Computed minimum direct gaps of selected crystals of three elements

Below are the minimum direct gaps of 11 crystals of three elements. They were calculated, not measured. The method was PBEsol0, and the program was the unnamed code. Each crystal structure was first relaxed with PBEsol. The present values were calculated afterwards. The mean atomic mass depends only on the formula. It is not an output of the calculations.

| crystal | structure | mean atomic mass (u) | minimum direct gap (eV) |
|---|---|---|---|
| Mg3ZnO4 | Cmmm | 25.29 | 5.97 |
| Al4InN5 | R-3m | 29.28 | 5.31 |
| GaAlN2 | P4/mmm | 31.18 | 4.29 |
| ZnCr2O4 | I4_1/amd | 33.34 | 4.96 |
| ScNbO4 | I-4m2 | 33.64 | 4.45 |
| YAlN2 | P4/mmm | 35.98 | 2.21 |
| InAlN2 | P4/mmm | 42.45 | 4.29 |
| InAlN2 | Cm | 42.45 | 3.00 |
| Y4InN5 | R-3m | 54.05 | 2.81 |
| Ga3In2P5 | R3m | 59.37 | 2.28 |
| Rb4PdPt | R-3m | 107.23 | 1.98 |

The largest minimum direct gap in the table belongs to Mg3ZnO4, with 5.97 eV. The smallest belongs to Rb4PdPt, with 1.98 eV. Crystals with a larger minimum direct gap mostly have a lower mean atomic mass.

Compare Y4InN5 with YAlN2. Y4InN5 has the larger minimum direct gap of the two, 2.81 eV against 2.21 eV. Its mean atomic mass is still higher, 54.05 u against 35.98 u. This pair is an exception. Split the table into the 3 crystals that contain oxygen and the others. The mean minimum direct gap is 5.13 eV in the first group. It is 3.27 eV in the second.